Each row of the table is one of 13 point defects in crystals that contain tin, and the columns give the substitution energy and change in volume per atom. These values were obtained by calculation with SevenNet-l3i5 in SevenNet 0.13.0.

```json
[
  {"crystal": "Cd2GeSnO6", "crystal structure": "R3", "defect": "Al-doped, cell of 40 atoms", "substitution energy (eV)": -2.4, "change in volume (%)": -0.02},
  {"crystal": "FePt2MoSn2", "crystal structure": "R3m", "defect": "Pb-doped, cell of 24 atoms", "substitution energy (eV)": 3.2, "change in volume (%)": 2.94},
  {"crystal": "Ti6Sn2B", "crystal structure": "P-62m", "defect": "Sb-doped, cell of 27 atoms", "substitution energy (eV)": -0.5, "change in volume (%)": -0.14},
  {"crystal": "Si4GeSnN8", "crystal structure": "Pm", "defect": "C-doped, cell of 28 atoms", "substitution energy (eV)": 3.1, "change in volume (%)": 1.65},
  {"crystal": "LiMgPtSn", "crystal structure": "F-43m", "defect": "Ti-doped, cell of 32 atoms", "substitution energy (eV)": -0.4, "change in volume (%)": -0.48},
  {"crystal": "LaSn3", "crystal structure": "Cu3Au type", "defect": "Ce-doped, cell of 32 atoms", "substitution energy (eV)": 0.2, "change in volume (%)": -0.67},
  {"crystal": "Si2Sn", "crystal structure": "Cm", "defect": "In-doped, cell of 36 atoms", "substitution energy (eV)": 0.1, "change in volume (%)": 0.16},
  {"crystal": "Cu2ZnSnS4", "crystal structure": "I-4", "defect": "Ge-doped, cell of 32 atoms", "substitution energy (eV)": 0.1, "change in volume (%)": -1.69},
  {"crystal": "NbSnS2", "crystal structure": "P6_3/mmc", "defect": "Mn-doped, cell of 32 atoms", "substitution energy (eV)": 0.9, "change in volume (%)": -1.98},
  {"crystal": "Ni2AuSn", "crystal structure": "P4/mmm", "defect": "Cd-doped, cell of 32 atoms", "substitution energy (eV)": 0.2, "change in volume (%)": -0.11},
  {"crystal": "Zr3Sn3N8", "crystal structure": "R-3m", "defect": "O-doped, cell of 28 atoms", "substitution energy (eV)": -2.5, "change in volume (%)": 0.77},
  {"crystal": "Ca2Sn", "crystal structure": "Pnma", "defect": "Y-doped, cell of 24 atoms", "substitution energy (eV)": 0.1, "change in volume (%)": -0.86},
  {"crystal": "SiGe2Sn3N8", "crystal structure": "Imm2", "defect": "Ga-doped, cell of 28 atoms", "substitution energy (eV)": -0.4, "change in volume (%)": -0.21}
]
```

Plotting substitution energy against change in volume per atom for these crystals would give no clear trend.

The defects here are neutral, and their energies are for atoms exchanged with the pure elements.